The table below lists the densities of states near the Fermi level of 7 crystals of 5 elements, as calculated with r2SCAN+rVV10 in VASP. Structural relaxation had been carried out in advance with r2SCAN, and the resulting geometries were used as given. The column for mean atomic mass requires no calculation, since it is determined by the formula.

| crystal | DOS within 0.2 eV of the Fermi level (states/eV per atom) | mean atomic mass (u) |
|---|---|---|
| K2Al2TeSO2 (Pmm2) | 0.165 | 40 |
| K2In2TeSO2 (Pmm2) | 0.169 | 62 |
| K2Ga2TeSO2 (Pmm2) | 0.155 | 51 |
| Nb3Co3Si2GeSn (Pm) | 0.779 | 70 |
| InCu2Pd2SnBi2 (P3m1) | 0.341 | 124 |
| CdCu2SiSeO3 (Cm) | 0.132 | 49 |
| ZnCu2PbSe2S2 (Fmm2) | 0.283 | 78 |

The highest density of states near the Fermi level in the table belongs to Nb3Co3Si2GeSn (0.779 states/eV per atom), the lowest to CdCu2SiSeO3 (0.132 states/eV per atom). A higher mean atomic mass is, for the most part, accompanied by a higher density of states near the Fermi level. The comparison of K2Ga2TeSO2 with K2Al2TeSO2 runs against this tendency. Although the mean atomic mass of K2Ga2TeSO2 is higher, at 51 u compared with 40 u, its density of states near the Fermi level of 0.155 states/eV per atom is lower than the 0.165 states/eV per atom of K2Al2TeSO2. For the 4 entries that contain oxygen, the mean density of states near the Fermi level amounts to 0.155 states/eV per atom, as against 0.468 states/eV per atom for the remainder.